Table of density of states near the Fermi level and lattice parameter a for crystals of space group R3m

I ran HSE03 calculations in the unnamed code for 6 crystals of space group R3m, and the table collects their density of states near the Fermi level and lattice parameter a. The mean atomic mass is not a calculated result. It follows from the formula.

| crystal | mean atomic mass (u) | DOS within 0.2 eV of the Fermi level (states/eV per atom) | a (Å) |
|---|---|---|---|
| Ga3InBAs5 | 70.94 | 0.02 | 3.961 |
| Ga3InBSb5 | 94.36 | 0.04 | 4.277 |
| Ga3InBBi5 | 137.97 | 0.10 | 4.430 |
| In2CuAu2Sb | 134.81 | 0.32 | 4.528 |
| In2Au2SnSb | 144.01 | 0.33 | 4.610 |
| In2Au2PdSb | 141.96 | 0.37 | 4.566 |

On the whole, lattice parameter a rises with density of states near the Fermi level in this table, with some exceptions. One exception is In2Au2PdSb: its density of states near the Fermi level is higher than that of In2Au2SnSb (0.37 states/eV per atom against 0.33 states/eV per atom), yet its lattice parameter a is smaller (4.566 Å against 4.610 Å). The highest density of states near the Fermi level in the table belongs to In2Au2PdSb (0.37 states/eV per atom), the lowest to Ga3InBAs5 (0.02 states/eV per atom). Of the entries, 3 contain boron. Their mean density of states near the Fermi level is 0.05 states/eV per atom, while the other crystals come to 0.34 states/eV per atom. In the series Ga3InBAs5 0.02 states/eV per atom, Ga3InBSb5 0.04 states/eV per atom, Ga3InBBi5 0.10 states/eV per atom, only one element changes, moving down its group, and the density of states near the Fermi level goes up every time.